### Computed band gaps of crystals that contain magnesium

Here are the calculated band gaps for 11 crystals that contain magnesium, obtained with optB86b-vdW in VASP 6.6.1. The structures used here were relaxed beforehand with PBEsol. Unlike the other columns, the mean atomic mass follows directly from the formula.

\begin{tabular}{lrrr}
\hline
crystal & structure & band gap (eV) & mean atomic mass (u) \\
\hline
MgZnO2 & Pmc2\_1 & 2.152 & 30.42 \\
Mg2Cd2Te3Se & C2 & 1.424 & 91.90 \\
MgSnP2 & I-42d & 1.310 & 51.24 \\
MgZnCd3Te5 & Cm & 1.024 & 106.49 \\
Mg2SnS3 & Immm & 0.956 & 43.92 \\
MgZnPb3Te5 & Cm & 0.413 & 134.93 \\
MgHgTeSe & R3m & 0.000 & 107.87 \\
MgCo6Si4Ge2 & P3m1 & 0.000 & 48.88 \\
MgB12C2 & R-3m & 0.000 & 11.87 \\
MgPbBi2 & P4/mmm & 0.000 & 162.37 \\
Li2MgTl & Heusler & 0.000 & 60.64 \\
\hline
\end{tabular}

The mean atomic mass does not follow the band gap in any clear way in this set. For the 3 crystals that contain zinc, the band gap averages 1.196 eV. The remaining crystals average 0.461 eV.